Here we look at 16 crystals of two elements. Their shear modulus, elastic constant C11 and Fermi velocity, given in the table, come from calculations with PBEsol carried out in Quantum ESPRESSO.

```
crystal             shear modulus (GPa)  C11 (GPa)  mean Fermi velocity (×10⁵ m/s)
NbW3 (P4/mmm)                    130.50        459                             8.0
TaRu3 (Cu3Au type)               143.20        432                             4.9
TaMo (CsCl type)                  89.36        413                             8.1
HfAs (rock salt)                  65.11        349                             8.4
TiMo2 (CdI2 type)                 72.69        314                             4.0
TaNi2 (I4/mmm)                    81.38        294                             4.2
BP (rock salt)                    47.60        219                            11.0
GaP (rock salt)                   32.29        189                             8.3
TaHg3 (Cu3Au type)                47.99        179                             6.4
MgAu3 (Cu3Au type)                29.85        162                            10.3
AlAg (WC type)                    36.27        146                             9.9
CaSi2 (R-3m)                      48.16        134                             4.1
InAg3 (Cu3Au type)                27.06        121                            12.2
BaSi2 (CdI2 type)                 39.33        119                             5.9
Li3As (Cu3Au type)                18.33         51                             4.7
Ba2Hg (I4/mmm)                    10.70         37                             4.3
```

Broadly speaking, the crystals with a higher elastic constant C11 are also those with a higher shear modulus, though the link is a tendency rather than a rule. A case that runs against it is GaP, whose elastic constant C11 of 189 GPa exceeds the 134 GPa of CaSi2, while its shear modulus of 32.29 GPa is lower than the value for CaSi2, 48.16 GPa. If we split the table, the 4 crystals that contain tantalum come to a mean shear modulus of 90.48 GPa, and the remaining ones to 46.49 GPa.